## Band gap, minimum optical phonon frequency and effective electron mass of crystals that contain oxygen

This table covers 11 crystals that contain oxygen. It gives their band gap, minimum optical phonon frequency and effective electron mass, calculated with PBEsol+U. The program was the unnamed code.

\begin{tabular}{lrrrr}
\hline
crystal & structure & band gap (eV) & min. optical phonon at Γ (cm⁻¹) & electron mass (mₑ) \\
\hline
ScAuO2 & R-3m & 1.794 & 111.2 & 0.4 \\
BaCaHf2O6 & Fm-3m & 3.614 & -188.2 & 0.5 \\
AlInCdO4 & R3m & 1.038 & 68.7 & 0.2 \\
LiScO2 & R-3m & 3.777 & -131.2 & 0.6 \\
TiSiO4 & Cmmm & 1.428 & 161.8 & 0.9 \\
LiScO2 & P6\_3/mmc & 3.775 & -131.1 & 0.6 \\
KLaZr2O6 & P4/mmm & 3.018 & -79.7 & 0.6 \\
HfTiPb2O6 & P4mm & 2.386 & 36.1 & 0.3 \\
Sr2HfGeO6 & Fm-3m & 4.566 & -103.2 & 0.4 \\
ZrTiPb2O6 & Pmm2 & 2.325 & 40.5 & 0.3 \\
SnSiO4 & F-43m & 2.966 & -120.5 & 0.5 \\
\hline
\end{tabular}

The largest band gap belongs to Sr2HfGeO6, at 4.566 eV. The smallest band gap belongs to AlInCdO4, at 1.038 eV. The band gap and the minimum optical phonon frequency tend to move in opposite directions. A larger band gap usually comes with a lower minimum optical phonon frequency. Not every pair fits. For Sr2HfGeO6 the band gap is 4.566 eV and the minimum optical phonon frequency is -103.2 cm⁻¹. For BaCaHf2O6 they are 3.614 eV and -188.2 cm⁻¹. The minimum optical phonon frequency of Sr2HfGeO6 is higher, although its band gap is larger. The mean band gap is 2.046 eV for the 3 crystals that contain titanium, and 3.068 eV for the rest. Read the negative entries as imaginary frequencies. They show that the structure is not stable in this form.